**Fermi velocity and density of states near the Fermi level for a set of crystals of the WC type**

For 7 crystals of the WC type, the Fermi velocity and density of states near the Fermi level were calculated with PBEsol using VASP. The values are given below. The structures used were not relaxed with the present method but had been relaxed earlier with PBE. No calculation is needed for the mean atomic mass, which is fixed by the formula of each crystal.

| crystal | mean atomic mass (u) | mean Fermi velocity (×10⁵ m/s) | DOS within 0.2 eV of the Fermi level (states/eV per atom) |
|---|---|---|---|
| SiC | 20.0 | 10.8 | 0.288 |
| MoP | 63.5 | 6.0 | 0.406 |
| TiIn | 81.3 | 2.6 | 1.309 |
| NbAl | 59.9 | 4.8 | 0.682 |
| ZrHf | 134.9 | 3.1 | 0.925 |
| MoN | 55.0 | 6.2 | 0.553 |
| CoRh | 80.9 | 3.5 | 1.146 |

The lowest density of states near the Fermi level is obtained for SiC (0.288 states/eV per atom) and the highest density of states near the Fermi level for TiIn (1.309 states/eV per atom). Where a crystal has a higher density of states near the Fermi level than another, its Fermi velocity is in most cases lower. Exceptions exist, such as MoN compared with MoP. The density of states near the Fermi level of MoN (0.553 states/eV per atom) is higher than that of MoP (0.406 states/eV per atom), but its Fermi velocity (6.2 ×10⁵ m/s) is higher than 6.0 ×10⁵ m/s.